# The Fermi velocity, mean nearest-neighbour distance, density and formation energy of crystals that contain cobalt

For 10 crystals that contain cobalt, the Fermi velocity, mean nearest-neighbour distance, density and formation energy were calculated with LDA using VASP, and the results are collected in the following table.

| crystal | mean Fermi velocity (×10⁵ m/s) | mean nearest-neighbour distance (Å) | density (g/cm³) | formation energy (eV/atom) |
|---|---|---|---|---|
| CoW (R-3m) | 4.16 | 2.6014 | 15.73 | 0.25 |
| TaCo2Rh (P4/mmm) | 3.19 | 2.5791 | 13.62 | −0.41 |
| CoIr (R-3m) | 4.21 | 2.5473 | 17.15 | 0.04 |
| ScCoTeSe (P3m1) | 2.96 | 2.5215 | 7.17 | −0.84 |
| CoRh (Pmmn) | 2.70 | 2.5130 | 11.37 | 0.08 |
| CoMo3 (Cmmm) | 4.36 | 2.5014 | 10.46 | 0.04 |
| Co2NiPt (Pmmm) | 2.79 | 2.4043 | 13.52 | −0.01 |
| FeCoNi (Imm2) | 2.06 | 2.3954 | 9.45 | 0.03 |
| ZnCoO2 (P3m1) | 1.41 | 1.9116 | 5.91 | −1.21 |
| CoCuBC (Amm2) | 2.71 | 1.8109 | 7.67 | 0.31 |

- In this set, CoIr stands at the top in density, with 17.15 g/cm³, and ZnCoO2 at the bottom, with 5.91 g/cm³.
- Crystals with a higher density tend to have a larger mean nearest-neighbour distance as well, although the relation is not strict.
- Not every pair follows this rule. With 13.52 g/cm³ against 7.17 g/cm³, Co2NiPt has a higher density than ScCoTeSe, but its mean nearest-neighbour distance is smaller: 2.4043 Å compared with 2.5215 Å.